# Calculated gap between filled and empty levels and defect formation energy of point defects in crystals that contain arsenic

The table below lists the gap between filled and empty levels and defect formation energy of 10 point defects in crystals that contain arsenic. All values were calculated with r2SCAN in the unnamed code.

| crystal | crystal structure | defect | gap between filled and empty levels (eV) | defect formation energy (eV) |
|---|---|---|---|---|
| Al2AsP | R3m | P-on-Al antisite (next to 3 As and 1 P), cell of 64 atoms | 0.317 | 3.31 |
| Ga3AsP2 | Cm | P-on-As antisite (site 2 of 2), cell of 36 atoms | 1.756 | -0.14 |
| LuAsO4 | I4_1/amd | Lu vacancy, cell of 47 atoms | 0.000 | 17.38 |
| Ga4SbAsP2 | I-4 | Ga-on-As antisite, cell of 40 atoms | 0.000 | 2.19 |
| Ga3In4AsP6 | Cm | P-on-In antisite (site 3 of 4), cell of 28 atoms | 0.211 | 2.62 |
| GaInAsP | Pmm2 | As-on-P antisite, cell of 32 atoms | 0.714 | 0.03 |
| Al5GaAs3P3 | P3m1 | P-on-Ga antisite, cell of 48 atoms | 0.000 | 2.92 |
| Ga2In3As5 | Imm2 | In vacancy (site 1 of 2), cell of 29 atoms | 0.000 | 3.68 |
| In6As5P | Cm | In vacancy (site 5 of 6), cell of 35 atoms | 0.000 | 3.99 |
| Ga2In2Sb3As | Cm | In-on-Ga antisite (next to 1 As and 3 Sb), cell of 32 atoms | 0.025 | 0.02 |

Across most of the table, the crystals with a larger gap between filled and empty levels are the ones with a lower defect formation energy. One exception is the P-on-Al antisite in Al2AsP compared with the Ga-on-As antisite in Ga4SbAsP2: its gap between filled and empty levels is larger, 0.317 eV against 0.000 eV, but its defect formation energy of 3.31 eV is higher than the 2.19 eV of the Ga-on-As antisite in Ga4SbAsP2.

The defect energies are given for neutral defects, with atoms exchanged with the pure elements.